### Computed maximum atomic spin moment and gap between filled and empty levels of nitrogen-doped crystals that contain oxygen

For 10 nitrogen-doped crystals that contain oxygen, the table gives the maximum atomic spin moment and gap between filled and empty levels that VASP 6.6.1 yields at the PBE level.

\begin{tabular}{lrrrr}
\hline
crystal & crystal structure & defect & max. spin moment of an atom (μB) & gap between filled and empty levels (eV) \\
\hline
La5YO9 & R3 & N-doped, cell of 30 atoms & 0.43 & 0.00 \\
Mg2ZnO3 & P-3m1 & N-doped, cell of 24 atoms & 0.38 & 0.00 \\
Zn2Ni3O8 & P6\_3mc & N-doped, cell of 26 atoms & 0.15 & 0.00 \\
YInO3 & R32 & N-doped, cell of 30 atoms & 0.52 & 0.54 \\
LaTaO4 & Cmc2\_1 & N-doped, cell of 24 atoms & 0.48 & 0.38 \\
Ni3SO6 & R3 & N-doped, cell of 40 atoms & 1.59 & 0.17 \\
SiO2 & C2/c & N-doped, cell of 24 atoms & 0.57 & 0.51 \\
ScAlO3 & R32 & N-doped, cell of 40 atoms & 0.48 & 0.81 \\
MgO & I4/mmm & N-doped, +0.8\% biaxial strain in the (001) plane, cell of 54 atoms & 0.44 & 0.00 \\
ZnIn4CdO8 & F-43m & N-doped, cell of 28 atoms & 0.43 & 0.00 \\
\hline
\end{tabular}

A larger maximum atomic spin moment tends to go with a larger gap between filled and empty levels in this set. One exception involves N-doped Ni3SO6 and N-doped ScAlO3. The maximum atomic spin moment of N-doped Ni3SO6 is larger (1.59 μB against 0.48 μB), but its gap between filled and empty levels is smaller (0.17 eV against 0.81 eV). The 3 crystals that contain zinc have a mean gap between filled and empty levels of 0.00 eV, the others one of 0.34 eV.